### Calculated elastic constant C11 and volume per atom for crystals that contain sulfur

Using PBE+D3 in CP2K 2026.2, we calculated the elastic constant C11 and volume per atom of 15 crystals that contain sulfur, which the table below summarizes. The mean atomic mass is not a calculated result but follows directly from the chemical formula.

```
crystal        structure  C11 (GPa)  volume per atom (Å³)  mean atomic mass (u)
Mg3ZnS4            Pm-3m      153.7                  17.6                  33.3
CdS            rock salt      138.8                  20.4                  72.2
GeSeS               P3m1      130.5                  21.6                  61.2
Al2SeS             P-6m2      102.1                  23.3                  41.2
Al2SeS               R3m      101.8                  23.4                  41.2
Ga2SeS             P-6m2       99.5                  23.6                  62.6
LiAgS       half-Heusler       82.9                  17.2                  49.0
Cd2Hg2SeS3          P3m1       74.0                  26.6                 100.1
CdS          zinc blende       71.7                  25.4                  72.2
NaLiS       half-Heusler       68.1                  19.1                  20.7
In2SeS             P-6m2       67.1                  28.6                  85.2
In2SeS             P-3m1       66.8                  28.5                  85.2
SnS2               Fd-3m       65.9                  24.0                  60.9
Ag2S               Pn-3m       52.8                  26.3                  82.6
AuSbSeS              R3m       46.7                  28.4                 107.4
```

Where the elastic constant C11 is higher, the volume per atom is usually smaller. GeSeS departs from this trend. Its elastic constant C11 is higher than that of LiAgS (130.5 GPa against 82.9 GPa), yet its volume per atom is larger (21.6 Å³ against 17.2 Å³). In the series Al2SeS (P-6m2) 102.1 GPa, Ga2SeS 99.5 GPa, In2SeS (P-6m2) 67.1 GPa, the elastic constant C11 falls at each step down the group.